Computed effective hole mass, band gap and effective electron mass of crystals of three elements

This page collects 7 crystals of three elements together with their effective hole mass, band gap and effective electron mass, which we calculated with LDA using VASP 6.6.1. Unlike the other columns, the mean atomic mass comes straight from the formula rather than from the calculations.

| crystal | structure | hole mass (mₑ) | band gap (eV) | mean atomic mass (u) | electron mass (mₑ) |
|---|---|---|---|---|---|
| SiTe2O6 | P2_1/c | 1.6 | 3.440 | 42.14 | 0.90 |
| LaScO3 | P-6m2 | 1.5 | 1.381 | 46.37 | 0.51 |
| SiGe3O8 | C2 | 2.4 | 3.502 | 31.16 | 0.47 |
| Mg3ZnO4 | P3m1 | 1.0 | 2.176 | 25.29 | 0.31 |
| Zn2TeSe | P3m1 | 0.2 | 0.448 | 84.33 | 0.09 |
| Ga4SbP3 | P-43m | 0.1 | 0.322 | 61.70 | 0.08 |
| AlGa4As5 | Cm | 0.1 | 0.728 | 68.05 | 0.04 |

Crystals with a larger band gap mostly have a larger effective hole mass as well, although the trend is not strict. The tendency does not hold for Mg3ZnO4 and LaScO3. Although the band gap of Mg3ZnO4 is larger (2.176 eV against 1.381 eV), its effective hole mass is smaller than that of LaScO3 (1.0 mₑ against 1.5 mₑ).